Listed below are volume per atom, elastic constant C11, shear modulus and formation energy of 16 crystals that contain magnesium. Every value was calculated with MACE-MPA-0 using MACE.

| crystal | volume per atom (Å³) | C11 (GPa) | shear modulus (GPa) | formation energy (eV/atom) |
|---|---|---|---|---|
| MgZn4O5 (R-3m) | 10.079 | 285.66 | 70 | −1.7128 |
| MgRh2O4 (spinel) | 11.600 | 185.01 | 35 | −1.3959 |
| Mg3Hf4SnO12 (Im-3) | 12.102 | 348.03 | 95 | −3.1136 |
| Mg3CdO4 (P3m1) | 13.252 | 150.50 | 36 | −2.3283 |
| MgZn2HgO4 (P3m1) | 13.660 | 140.86 | 17 | −1.5156 |
| MgTi6AlC2 (P4/mmm) | 14.773 | 239.05 | 77 | −0.4767 |
| MgZnCd4O6 (P3m1) | 15.391 | 122.15 | 23 | −1.4457 |
| MgAu4Sn (F-43m) | 20.694 | 88.81 | 8 | −0.1541 |
| Mg2Zn3CdS6 (P3m1) | 22.180 | 92.09 | 23 | −0.9722 |
| Mg14InSb (P-6m2) | 22.928 | 59.65 | 15 | −0.0459 |
| MgSnSe2 (P4/mmm) | 24.696 | 78.97 | 22 | −0.7579 |
| Mg4HgSe2S3 (R3m) | 25.569 | 77.45 | 15 | −1.1083 |
| KMg2InS4 (I-42m) | 25.913 | 78.06 | 11 | −1.0978 |
| Mg3HgTe2S2 (P3m1) | 29.362 | 64.35 | 15 | −0.8781 |
| Mg4Te2SeS (P3m1) | 29.691 | 65.44 | 15 | −1.0852 |
| Mg4CdTe5 (R3m) | 34.786 | 53.23 | 12 | −0.8176 |

As a rule, a higher elastic constant C11 goes with a smaller volume per atom in this table. Against the trend, the volume per atom of KMg2InS4 (25.913 Å³) is larger than that of Mg14InSb (22.928 Å³), even though the elastic constant C11 of KMg2InS4 is higher, 78.06 GPa against 59.65 GPa. A mean elastic constant C11 of 205.37 GPa belongs to the 6 crystals that contain oxygen. For the remaining crystals it is 89.71 GPa.